## Distance to the site's neighbours and change in volume per atom of point defects in crystals that contain oxygen, calculated values

The table below lists the distance to the site's neighbours and change in volume per atom of 12 point defects in crystals that contain oxygen. I calculated all values with LDA in CP2K 2026.2.

```
crystal	crystal structure	defect	mean distance to neighbours (Å)	change in volume (%)
MgZn5O6	R3	16.7% Cl	2.4174	12.29
Mg2ZnCdO4	Pm	12.5% Bi	2.2665	4.14
CdSn5O6	Pmm2	16.7% N	2.1651	1.86
GeSnO4	P-42_1m	In-doped, cell of 24 atoms	2.1011	1.65
Y4AsClO4	P2/m	12.5% N	2.2062	1.17
RbLaGe2O6	P4/mmm	8.33% N	1.9006	1.00
MgZnO2	P3m1	12.5% Ga	1.8971	0.90
CdH2O2	P-3m1	Al-doped, +1% biaxial strain in the (0001) plane, cell of 30 atoms	1.9575	0.54
CdO	zinc blende	In-doped, cell of 32 atoms	2.0732	0.06
Mg2ZnO3	P3m1	8.33% Al	1.7964	-0.11
ZnSn3O4	I4mm	8.33% Sb	2.1263	-1.01
PbO2	Pa-3	12.5% Ge	1.9443	-4.07
```

In this table MgZn5O6 with 16.7% Cl has the largest distance to the site's neighbours, 2.4174 Å, and Mg2ZnO3 with 8.33% Al the smallest, 1.7964 Å. In most cases, the crystal with the larger distance to the site's neighbours also has the larger change in volume per atom. The tendency does not hold for ZnSn3O4 with 8.33% Sb and RbLaGe2O6 with 8.33% N: although the distance to the site's neighbours of ZnSn3O4 with 8.33% Sb (2.1263 Å) is larger than that of RbLaGe2O6 with 8.33% N (1.9006 Å), the change in volume per atom of ZnSn3O4 with 8.33% Sb (-1.01 %) is smaller than that of RbLaGe2O6 with 8.33% N (1.00 %).